Here are 11 films with (110) faces that contain hydrogen, each with its minimum direct gap, electron affinity and ionisation energy. The numbers come from calculations with PBE, run in GPAW.

<table>
<tr><th>crystal</th><th>crystal structure</th><th>film</th><th>minimum direct gap (eV)</th><th>electron affinity (eV)</th><th>ionisation energy (eV)</th></tr>
<tr><td>CsH(110)</td><td>CsCl type</td><td>13.6 Å</td><td>2.6</td><td>0.769</td><td>2.84</td></tr>
<tr><td>Li5H2I3(110)</td><td>–</td><td>11 Å, H at the surface</td><td>2.7</td><td>1.359</td><td>4.07</td></tr>
<tr><td>LiH(110)</td><td>rock salt</td><td>8.5 Å</td><td>3.2</td><td>1.041</td><td>4.25</td></tr>
<tr><td>Na4H3F(110)</td><td>P4/mmm</td><td>4.8 Å</td><td>3.3</td><td>0.989</td><td>4.27</td></tr>
<tr><td>Ge5Sn5H4(110)</td><td>–</td><td>11 Å, H-capped, H at the surface</td><td>0.3</td><td>4.155</td><td>4.49</td></tr>
<tr><td>GeSnH(110)</td><td>–</td><td>9 Å, H-capped, H at the surface</td><td>0.6</td><td>3.960</td><td>4.53</td></tr>
<tr><td>Sn2H(110)</td><td>–</td><td>9 Å, H-capped, H at the surface</td><td>0.3</td><td>4.254</td><td>4.59</td></tr>
<tr><td>Rb2KScH6(110)</td><td>Fm-3m</td><td>13.0 Å</td><td>2.7</td><td>1.911</td><td>4.63</td></tr>
<tr><td>NaLiSiH6(110)</td><td>F-43m</td><td>10.0 Å</td><td>1.8</td><td>3.001</td><td>4.76</td></tr>
<tr><td>K2SiHF5(110)</td><td>–</td><td>12 Å, H at the surface</td><td>4.7</td><td>1.116</td><td>5.85</td></tr>
<tr><td>KBH4(110)</td><td>F-43m</td><td>9.5 Å</td><td>5.3</td><td>1.224</td><td>6.52</td></tr>
</table>

- Crystals that contain tin number 3 here. They have a mean minimum direct gap of 0.4 eV, while the others have one of 3.3 eV.
- The minimum direct gap and the electron affinity mostly pull in opposite directions. A larger minimum direct gap usually comes with a smaller electron affinity.
- KBH4(110) and CsH(110) go against this tendency. KBH4(110) has the larger minimum direct gap, 5.3 eV against 2.6 eV. Yet its electron affinity is larger, 1.224 eV against 0.769 eV.